# Computed density and effective electron mass, crystals of space group Cm

The table lists the density and effective electron mass of 9 crystals of space group Cm, calculated with GFN1-xTB in tblite 0.8.0.

| crystal | density (g/cm³) | electron mass (mₑ) |
|---|---|---|
| Si4SnC5 | 4.168 | 0.427 |
| B3AsN2 | 3.646 | 0.617 |
| W4TeS7 | 8.630 | 0.836 |
| B4PN3 | 3.249 | 1.958 |
| Si4PbC5 | 5.167 | 0.390 |
| Si4GeC5 | 3.550 | 0.415 |
| SiGe4SnC6 | 5.732 | 0.414 |
| Ge5SnC6 | 6.122 | 0.428 |
| Si7SnC8 | 3.713 | 0.605 |

No clear relation between the density and the effective electron mass is apparent in these data. Series with one element exchanged down a group: Si4GeC5 0.415 mₑ, Si4SnC5 0.427 mₑ, Si4PbC5 0.390 mₑ. The effective electron mass follows no single direction. Mean effective electron mass: 0.447 mₑ for the 6 crystals that contain carbon, 1.137 mₑ for the rest. The effective electron mass ranges from 0.390 mₑ for Si4PbC5 to 1.958 mₑ for B4PN3.